Electron affinity, ionisation energy and band gap of films with (11-20) faces

Using CP2K with LDA, we computed the electron affinity, ionisation energy and band gap of 15 films with (11-20) faces, and the table reports the results.

```
crystal          crystal structure                    film  electron affinity (eV)  ionisation energy (eV)  band gap (eV)
CdZnS2(11-20)                  R3m                   3.9 Å                   3.747                   6.273            2.5
ScZnAlO4(11-20)                R3m                   4.9 Å                   3.606                   6.096            2.5
GaAlN2(11-20)                 P3m1                   7.9 Å                   3.717                   5.940            2.2
CsICl2(11-20)                 R-3m                  12.0 Å                   4.002                   5.931            1.9
AlTlSeS(11-20)                 R3m                   5.5 Å                   3.650                   5.512            1.9
Ga2SbP(11-20)                 P3m1                   4.1 Å                   4.018                   5.482            1.5
Ga2AsP(11-20)                  R3m                   5.9 Å                   5.083                   5.260            0.2
GeTe(11-20)                      –  8 Å, Ge at the surface                   4.306                   5.096            0.8
Si2Ge(11-20)                  P3m1         3.9 Å, H-capped                   2.755                   4.918            2.2
GeSnTeSe(11-20)                R3m                   6.3 Å                   4.356                   4.755            0.4
Si5Ge(11-20)                  P3m1         7.7 Å, H-capped                   3.432                   4.605            1.2
SiGe(11-20)               wurtzite         7.8 Å, H-capped                   2.897                   4.589            1.7
GeSnTe2(11-20)                   –  8 Å, Sn at the surface                   4.240                   4.472            0.2
LaCuO2(11-20)                 R-3m                   5.8 Å                   1.901                   3.519            1.6
Ca2IN(11-20)                  R-3m                   5.6 Å                   2.812                   3.367            0.6
```

- Crystals with a larger band gap tend to have a higher ionisation energy as well, although the trend is not strict.
- Compared with Ga2AsP(11-20), LaCuO2(11-20) has a larger band gap (1.6 eV versus 0.2 eV) but an ionisation energy that is lower (3.519 eV versus 5.260 eV), contrary to the general tendency.
- The 3 crystals that contain tellurium have a mean band gap of 0.5 eV, the others one of 1.7 eV.